The table lists density of states near the Fermi level and work function for 8 films with (001) faces that contain nitrogen, all calculated with r2SCAN in the unnamed plane-wave code.

```
crystal	crystal structure	film	DOS within 0.2 eV of the Fermi level (states/eV per atom)	work function (eV)
LaNiBN(001)	P4/nmm	7.4 Å	0.557	1.95
ZrTi4N5(001)	I4/m	8.6 Å	0.448	2.48
Ti2CrN3(001)	Immm	8.8 Å	0.333	3.19
ThN(001)	rock salt	5.1 Å	1.024	3.26
ZrN(001)	rock salt	18.2 Å	0.313	2.11
Ti6CN5(001)	Cmmm	12.8 Å	0.364	2.82
TiN(001)	rock salt	8.4 Å	0.497	2.65
HfTi4N4(001)	I4/m	8.4 Å	0.453	2.76
```

At the top of the range sits ThN(001), with a work function of 3.26 eV. LaNiBN(001) is at the bottom with 1.95 eV. For this set, work function shows no obvious dependence on density of states near the Fermi level.